Density of states near the Fermi level and work function for a set of films with (110) faces

For 6 films with (110) faces, the table gives the density of states near the Fermi level and work function as calculated with LDA in CP2K. The structures used here are those relaxed with PBEsol.

```
crystal       crystal structure    film  DOS within 0.2 eV of the Fermi level (states/eV per atom)  work function (eV)
TiVN2(110)               P4/mmm   8.3 Å                                                      0.672                3.74
TiAl(110)                  Pmmm   7.1 Å                                                      1.122                4.38
TiCo2Sn(110)            Heusler   6.4 Å                                                      0.718                4.57
AlNi(110)             CsCl type  14.2 Å                                                      0.497                4.87
Ni2SiGe(110)               Pmm2   4.5 Å                                                      0.411                4.88
Al2CoCu(110)             P4/mmm   8.0 Å                                                      0.550                4.88
```

In the table, TiAl(110) has the highest density of states near the Fermi level, at 1.122 states/eV per atom, and Ni2SiGe(110) has the lowest density of states near the Fermi level, at 0.411 states/eV per atom. In most cases, a crystal whose density of states near the Fermi level is higher has a smaller work function. An exception: TiAl(110), with a higher density of states near the Fermi level than TiVN2(110) (1.122 states/eV per atom against 0.672 states/eV per atom), has a work function of 4.38 eV, which is larger than the 3.74 eV of TiVN2(110). Averaged over the 3 crystals that contain titanium, the density of states near the Fermi level is 0.837 states/eV per atom. Averaged over the others, it is 0.486 states/eV per atom.